The values of Poisson's ratio, elastic constant C33 and elastic constant C11 shown here for 7 crystals that contain arsenic come from PET-MAD-S 1.6 calculations carried out in UPET.

| crystal | Poisson's ratio | C33 (GPa) | C11 (GPa) |
|---|---|---|---|
| SrPd2AsP (I4mm) | 0.2977 | 136 | 138.82 |
| Ga2InBi2As (I-4m2) | 0.2735 | 65 | 75.89 |
| Al3In2AsP4 (R3m) | 0.2749 | 141 | 127.34 |
| Al2SbAs (P4/mmm) | 0.3002 | 150 | 118.72 |
| Ga3SbAs2 (P3m1) | 0.2404 | 124 | 111.37 |
| GaInSbAs (R3m) | 0.2704 | 102 | 94.06 |
| In5Sb2As2P (R3m) | 0.3014 | 96 | 86.05 |

In this set, Ga3SbAs2 has the lowest Poisson's ratio, at 0.2404, and In5Sb2As2P the highest Poisson's ratio, at 0.3014. Set against each other, the elastic constant C33 and the Poisson's ratio of these crystals show no clear connection.